Computed ionisation energy, mean nearest-neighbour distance and band gap for a set of films with (001) faces

This table shows the ionisation energy, mean nearest-neighbour distance and band gap of 10 films with (001) faces. None of the values is measured: all were calculated in VASP 6.6.1 with PBE.

```
crystal	crystal structure	film	ionisation energy (eV)	mean nearest-neighbour distance (Å)	band gap (eV)
RuTe2(001)	Pa-3	6.5 Å	4.76	2.586	0.348
Ag2Se(001)	P2_12_12_1	7.7 Å	5.05	2.564	0.474
MoSBr(001)	F-43m	10.1 Å	4.95	2.474	0.671
KNaTe(001)	Pnma	4.7 Å	3.18	3.141	1.849
SiO2(001)	P4_2/mnm	6.7 Å	6.90	1.718	2.261
NaTaO3(001)	Pnma	8.3 Å	6.10	2.015	2.297
TiO2(001)	Pbcn	9.9 Å	6.99	1.835	2.528
PbCO3(001)	Pnma	8.6 Å	5.91	1.545	3.245
ZnF2(001)	rutile	7.9 Å	7.67	1.971	3.486
LiCl(001)	rock salt	12.9 Å	7.10	2.517	5.865
```

Crystals with a higher ionisation energy tend to have a larger band gap as well. Ag2Se(001) and KNaTe(001) are one example that goes against this tendency. Ag2Se(001) has the higher ionisation energy (5.05 eV against 3.18 eV), but its band gap is smaller: 0.474 eV against 1.849 eV.